This table holds maximum atomic spin moment and density of states near the Fermi level of 9 crystals of four elements. None of it is measured. I calculated everything with PBEsol in SIESTA. The geometries come from an earlier LDA relaxation. The mean atomic mass column comes straight from the formula.

| crystal | max. spin moment of an atom (μB) | mean atomic mass (u) | DOS within 0.2 eV of the Fermi level (states/eV per atom) |
|---|---|---|---|
| YV2CoH6 (Amm2) | 1.0 | 25.6 | 0.382 |
| Ca2FeCoO6 (Fm-3m) | 2.6 | 29.1 | 0.375 |
| TiIn2FeO6 (P-6m2) | 3.8 | 42.9 | 0.293 |
| Sr2RuSnO6 (I4/m) | 1.3 | 49.1 | 0.488 |
| MnPd3B2C2 (P-6m2) | 1.8 | 52.5 | 0.349 |
| La2Mn3AuSi4 (P-4m2) | 2.9 | 75.2 | 0.681 |
| MnCoAgSn (F-43m) | 3.4 | 85.1 | 0.810 |
| CoNi4Pt2Ru (Pmmm) | 1.7 | 98.1 | 1.500 |
| Ti2Sn2Pb3C3 (R3m) | 1.9 | 99.1 | 0.609 |

There is no obvious link between the mean atomic mass and the maximum atomic spin moment in these data. The maximum atomic spin moment ranges from 1.0 μB for YV2CoH6 to 3.8 μB for TiIn2FeO6.